Table of effective electron mass and band gap for crystals of space group R3

Calculated quantities: effective electron mass and band gap. Set: 6 crystals of space group R3. Method: PBEsol+D3. Program: SIESTA. The geometries are those obtained from an earlier relaxation with r2SCAN. The mean atomic mass follows from the chemical formula and is therefore not an output of the calculations.

| crystal | electron mass (mₑ) | mean atomic mass (u) | band gap (eV) |
|---|---|---|---|
| Al2Ga3InN6 | 0.197 | 38.5 | 2.1 |
| Hg2Ge2N3Cl3 | 0.119 | 69.5 | 0.3 |
| Zn2Ge2N3Cl3 | 0.211 | 42.4 | 1.1 |
| Al3InO6 | 0.358 | 29.2 | 3.7 |
| AlIn3O6 | 0.200 | 46.7 | 1.7 |
| Mg2Ge2N3Cl3 | 0.366 | 34.2 | 1.7 |

Band gap ranges from 0.3 eV for Hg2Ge2N3Cl3 to 3.7 eV for Al3InO6. In general, where the mean atomic mass is higher, the band gap is smaller. Al2Ga3InN6 and Mg2Ge2N3Cl3 deviate from this tendency. Al2Ga3InN6 has the higher mean atomic mass of the two (38.5 u against 34.2 u), yet its band gap is larger than that of Mg2Ge2N3Cl3 (2.1 eV against 1.7 eV). Averaged over the 3 crystals that contain indium, the band gap is 2.5 eV. Averaged over the rest, it is 1.0 eV.

Measured band gaps are usually larger than those calculated with PBEsol+D3.